### Transverse speed of sound and mean nearest-neighbour distance for a set of crystals that contain silicon

This table summarises the transverse speed of sound and mean nearest-neighbour distance of 9 crystals that contain silicon. The values are not measured but were calculated with PET-MAD-S 1.6 in UPET. It should be kept in mind that the mean atomic mass is determined by the formula, not by the calculations.

| crystal | structure | mean atomic mass (u) | transverse speed of sound (km/s) | mean nearest-neighbour distance (Å) |
|---|---|---|---|---|
| W10Si5Ge | Fmm2 | 128.2 | 2.93 | 2.5141 |
| Pd4SiGe3 | Pm | 84.0 | 2.42 | 2.4815 |
| Si9GeSn6 | R3m | 64.9 | 2.77 | 2.4594 |
| Zr8SiCN6 | C2/m | 53.4 | 4.24 | 2.3030 |
| Si4Ge4SnC | Cm | 53.4 | 3.49 | 2.2353 |
| TaSi2Ge2PbC2 | P2 | 76.7 | 2.34 | 2.1444 |
| Ti2Si3C5 | R3m | 24.0 | 5.54 | 1.9126 |
| Si4GeC5 | Cm | 24.5 | 6.69 | 1.8923 |
| CaSiF6 | Fm-3m | 22.8 | 3.37 | 1.7619 |

In general, the mean atomic mass decreases as the transverse speed of sound increases, although the correspondence is not strict. W10Si5Ge departs from this tendency. Its transverse speed of sound is higher than that of TaSi2Ge2PbC2 (2.93 km/s against 2.34 km/s), yet its mean atomic mass is higher (128.2 u against 76.7 u). Another such case is that of Zr8SiCN6 and CaSiF6. The transverse speed of sound of Zr8SiCN6, 4.24 km/s, is higher than that of CaSiF6, 3.37 km/s, whereas the mean atomic mass of Zr8SiCN6 (53.4 u) is higher than that of CaSiF6 (22.8 u). A mean transverse speed of sound of 4.46 km/s is found for the 5 crystals that contain carbon, as against 2.87 km/s for the rest of the table. At the extremes of the table are Si4GeC5, whose transverse speed of sound of 6.69 km/s is the highest transverse speed of sound listed, and TaSi2Ge2PbC2, whose transverse speed of sound of 2.34 km/s is the lowest transverse speed of sound.